Bulk modulus, elastic constant C11 and band gap of crystals of space group Pa-3

Each row is one of 10 crystals of space group Pa-3, with its calculated bulk modulus, elastic constant C11 and band gap. The method was PBEsol, and the program was the unnamed code.

| crystal | bulk modulus (GPa) | C11 (GPa) | band gap (eV) |
|---|---|---|---|
| AlHO2 | 221 | 447.45 | 5.42 |
| LuHO2 | 164 | 272.73 | 4.62 |
| HfO2 | 250 | 408.28 | 3.82 |
| TiO2 | 262 | 432.27 | 1.45 |
| PtAs2 | 155 | 324.97 | 0.22 |
| PtSe2 | 130 | 180.67 | 0.00 |
| MoSe2 | 108 | 204.56 | 0.00 |
| IrO2 | 328 | 499.61 | 0.00 |
| NiAs2 | 134 | 276.90 | 0.00 |
| RuO2 | 314 | 505.18 | 0.00 |

The highest elastic constant C11 belongs to RuO2 (505.18 GPa), and the lowest elastic constant C11 to PtSe2 (180.67 GPa). Crystals with a higher bulk modulus tend to have a higher elastic constant C11. One exception is LuHO2. Its bulk modulus is higher than that of PtAs2, 164 GPa against 155 GPa. Yet its elastic constant C11 is lower, 272.73 GPa against 324.97 GPa. Of the crystals, 6 contain oxygen. Their mean elastic constant C11 is 427.59 GPa, against 246.78 GPa for the others.